### Crystals that contain oxygen: calculated elastic constant C12, elastic constant C13, elastic constant C33 and Debye temperature

This table gives the elastic constant C12, elastic constant C13, elastic constant C33 and Debye temperature for 11 crystals that contain oxygen. The values come from calculations with MACE-MPA-0, done in MACE.

| crystal | structure | C12 (GPa) | C13 (GPa) | C33 (GPa) | elastic Debye temperature (K) |
|---|---|---|---|---|---|
| TiO2 | P4_2/mnm | 167 | 139 | 436.9 | 753.39 |
| Ga2O3 | R-3c | 161 | 114 | 302.4 | 566.77 |
| Lu2GaInO6 | P-6m2 | 126 | 118 | 217.9 | 408.90 |
| Ba2TaFeO6 | P4/mmm | 96 | 93 | 186.1 | 459.72 |
| BaBiAsO6 | P312 | 95 | 38 | 93.8 | 313.12 |
| KVO2 | P4/mmm | 76 | 50 | 352.0 | 599.77 |
| ScBiTeO2 | I4mm | 66 | 47 | 127.2 | 239.97 |
| InNO4 | P3_121 | 62 | 77 | 192.9 | 474.76 |
| Cd2SeO | P-4m2 | 51 | 55 | 52.2 | 170.47 |
| LiTaO3 | R3c | 48 | 73 | 239.8 | 505.35 |
| Al4AsP3O16 | I-4 | 2 | 15 | 59.2 | 404.61 |

As a tendency, the elastic constant C33 is higher in crystals whose Debye temperature is higher. This does not hold for every pair. Al4AsP3O16 and ScBiTeO2 go against this tendency. The Debye temperature of Al4AsP3O16 is higher, 404.61 K against 239.97 K. Yet its elastic constant C33 is lower, 59.2 GPa against 127.2 GPa.